Calculated elastic constant C44 and density of states near the Fermi level of crystals that contain carbon

We consider 6 crystals that contain carbon. Their elastic constant C44 and density of states near the Fermi level, given in the table, are results of PBE calculations carried out in GPAW.

| crystal | structure | C44 (GPa) | DOS within 0.2 eV of the Fermi level (states/eV per atom) |
|---|---|---|---|
| CrC | rock salt | 81.2 | 0.976 |
| ZrAlC2 | P4/mmm | 85.0 | 0.617 |
| TaSiC2 | P-4m2 | 68.0 | 0.529 |
| Sc3PbC | Pm-3m | 72.6 | 0.526 |
| VAlC2 | P3m1 | 67.2 | 0.212 |
| Si7C | P-43m | 86.7 | 0.047 |

Among these crystals, CrC has the highest density of states near the Fermi level and Si7C the lowest. No clear tendency links the elastic constant C44 with the density of states near the Fermi level in this set of crystals.